**Crystals of space group P2_1/m: computed mean nearest-neighbour distance and density**

For 14 crystals of space group P2_1/m, the mean nearest-neighbour distance and density were computed with PET-OMat-S in UPET 0.3.1. The table shows them.

| crystal | mean nearest-neighbour distance (Å) | density (g/cm³) |
|---|---|---|
| KLaSiS4 | 2.4103 | 2.959 |
| Sc3BN4 | 1.8897 | 3.631 |
| In6Se7 | 2.7561 | 5.831 |
| Ti2NiPdSi2 | 2.4243 | 6.237 |
| Zr3CN2 | 2.2973 | 6.969 |
| Ni4SiGe3 | 2.3386 | 7.522 |
| YIn3N4 | 2.3416 | 7.537 |
| Hf2GeN4 | 1.9555 | 7.726 |
| Nb4CN | 2.1890 | 7.776 |
| Ti2Ni2PtSi | 2.4256 | 8.604 |
| HfTiB2 | 2.1324 | 8.666 |
| NiPtGe2 | 2.4241 | 10.802 |
| Hf3TiN4 | 2.1969 | 11.818 |
| InPt2Sb | 2.7466 | 13.186 |

InPt2Sb has the highest density in the table (13.186 g/cm³). The lowest density belongs to KLaSiS4 (2.959 g/cm³). Across these crystals, the density says little about the mean nearest-neighbour distance. The 3 crystals that contain platinum have a mean density of 10.864 g/cm³. For the others the mean is 6.970 g/cm³.